Computed surface energy and band gap for films with (010) faces

The table lists the surface energy and band gap of 8 films with (010) faces, calculated with vdW-DF-cx in SIESTA 5.4.2.

```
crystal      crystal structure    film  surface energy (J/m²)  band gap (eV)
CaZnF4(010)               Cmmm   7.1 Å                  0.615           5.21
Ta2O5(010)                Cmmm  13.0 Å                  0.927           0.85
TiSiO4(010)               Cmmm   9.4 Å                  1.613           0.60
CdSb(010)                 Pbca   8.3 Å                  0.504           0.56
NiGe(010)                 Pnma   3.5 Å                  1.625           0.00
ZnWO4(010)                P2/c  17.5 Å                  0.656           2.91
SiGeO4(010)               Cmmm  12.4 Å                  1.413           1.85
ZrO2(010)               P2_1/c   5.2 Å                  2.676           2.39
```

The band gap spans from 0.00 eV for NiGe(010) to 5.21 eV for CaZnF4(010). The band gap and the surface energy show no clear relation in this table.